**Band gaps of crystals that contain tin**

This table covers 18 crystals that contain tin. Its columns give the band gaps. The numbers come from HSE06 calculations run in VASP 6.6.1. All structures had been relaxed in advance. That relaxation used r2SCAN, a different method. The average atomic mass is given for reference. It follows from the formula of each crystal.

| crystal | structure | band gap (eV) | mean atomic mass (u) |
|---|---|---|---|
| TiSnO4 | Cmmm | 3.38 | 38.43 |
| TiSnO4 | I-4m2 | 3.96 | 38.43 |
| SiGeSn2O8 | Pm | 3.49 | 38.84 |
| Si5Sn | Imm2 | 0.90 | 43.19 |
| ZrTiSn2O6 | P4mm | 2.13 | 47.25 |
| Sr2HfSnO6 | I4/m | 5.89 | 56.84 |
| Cu2SnS3 | Cm | 0.00 | 57.00 |
| SrSn2PbO6 | P4/mmm | 3.13 | 62.82 |
| Cd2Ag4GeSnS8 | Pm | 1.61 | 69.01 |
| SnPbO3 | P4mm | 2.65 | 74.78 |
| Ge5SnTeSe5 | P3m1 | 0.57 | 83.69 |
| Sn2Se3S | R-3m | 1.08 | 84.40 |
| Sn2AsP | R3m | 1.27 | 85.83 |
| Cu4Hg2GeSnSe8 | Amm2 | 0.40 | 92.40 |
| CdAg2SnTe2Se2 | C2 | 0.78 | 107.50 |
| Ag2HgSnTe4 | I-42m | 0.25 | 130.68 |
| SnPb5Se6 | P2/m | 0.46 | 135.71 |
| InW6Sn | Pm-3 | 0.00 | 167.07 |

The band gap and the mean atomic mass tend to move in opposite directions. Where the band gap is larger, the mean atomic mass is usually lower. A few crystals may not follow this. Take Sn2AsP and Cu2SnS3 as a counterexample. Their band gap values are 1.27 eV and 0.00 eV. Their mean atomic mass values are 85.83 u and 57.00 u. So Sn2AsP has the larger band gap, but its mean atomic mass is higher. The table contains 7 crystals that contain oxygen. For these, the mean band gap comes to 3.52 eV. For all others it comes to 0.67 eV.